The density, density of states near the Fermi level and formation energy tabulated here were calculated for 7 crystals that contain aluminium. The calculations used LDA and were run in GPAW. Mean atomic masses are included for reference. They are fixed by the composition and do not come from the calculations.

```
crystal,structure,density (g/cm³),DOS within 0.2 eV of the Fermi level (states/eV per atom),formation energy (eV/atom),mean atomic mass (u)
Nb3AlPtMo3,Pmm2,10.517,1.1,-0.257,98.58
Al3NiRu2,P-3m1,7.631,0.2,-0.704,56.96
Al3Co2Ag,P4/mmm,6.800,0.5,-0.481,51.11
Al7Ir,Cmmm,5.356,0.3,-0.227,47.64
Al3Rh,Cu3Au type,5.484,0.3,-0.488,45.96
Al2Co,I4/mmm,5.104,0.4,-0.471,37.63
Al3Ni,P-6m2,4.177,0.4,-0.216,34.91
```

In terms of density, Nb3AlPtMo3 (10.517 g/cm³) and Al3Ni (4.177 g/cm³) mark the two ends of the range. On balance, a higher density goes with a higher mean atomic mass in this set. An exception is Al3Rh compared with Al7Ir: although the density of Al3Rh is higher (5.484 g/cm³ against 5.356 g/cm³), its mean atomic mass is lower (45.96 u against 47.64 u).